### Calculated volume per atom and density of crystals that contain lutetium

For 12 crystals that contain lutetium, the volume per atom and density were calculated with PBEsol, using VASP 6.6.1, and are collected in the following table.

| crystal | volume per atom (Å³) | density (g/cm³) |
|---|---|---|
| LuMgH5 (P4/mmm) | 8.17 | 5.9 |
| LuNiC2 (Amm2) | 11.21 | 9.5 |
| LuH (rock salt) | 13.09 | 11.2 |
| LuInNi4 (F-43m) | 13.65 | 10.6 |
| LuNi4Sn (F-43m) | 13.69 | 10.7 |
| LuSi2 (P6/mmm) | 17.56 | 7.3 |
| LuAu2Si2 (I4/mmm) | 17.83 | 11.6 |
| LuAg3 (Fm-3m) | 18.86 | 11.0 |
| LuTl3 (Cu3Au type) | 25.13 | 13.0 |
| LuBi (rock salt) | 28.97 | 11.0 |
| NaLu (P4/mmm) | 29.94 | 5.5 |
| Ca3Lu (Cu3Au type) | 36.97 | 3.3 |

In this table, the density does not follow the volume per atom in any clear way. The density follows from the mean atomic mass in u divided by the volume per atom in Å³, times 1.6605 to convert to g/cm³.